The values in the table are computed ones: the lattice parameter a and density of 8 crystals of space group Pm-3n, from rev-vdW-DF2 runs in CP2K 2026.2. The mean atomic mass in the table is not a result of the calculations but follows directly from the formula.

| crystal | a (Å) | mean atomic mass (u) | density (g/cm³) |
|---|---|---|---|
| Nb3Pb | 5.396 | 121 | 10.27 |
| Nb3Sn | 5.328 | 99 | 8.73 |
| Nb3In | 5.318 | 98 | 8.69 |
| Nb3Au | 5.224 | 119 | 11.08 |
| Nb3Al | 5.194 | 76 | 7.25 |
| Nb3Ir | 5.155 | 118 | 11.41 |
| W3Si | 4.924 | 145 | 16.12 |
| Cr3Si | 4.493 | 46 | 6.74 |

For this set of crystals there is no obvious connection between the lattice parameter a and the mean atomic mass. A similar lattice parameter a does not mean a similar mean atomic mass. Nb3Au and Nb3Al have 5.224 Å and 5.194 Å for the lattice parameter a, but 119 u and 76 u for the mean atomic mass. In the lattice parameter a column the two ends are Nb3Pb and Cr3Si: Nb3Pb has the largest lattice parameter a with 5.396 Å, and Cr3Si the smallest lattice parameter a with 4.493 Å.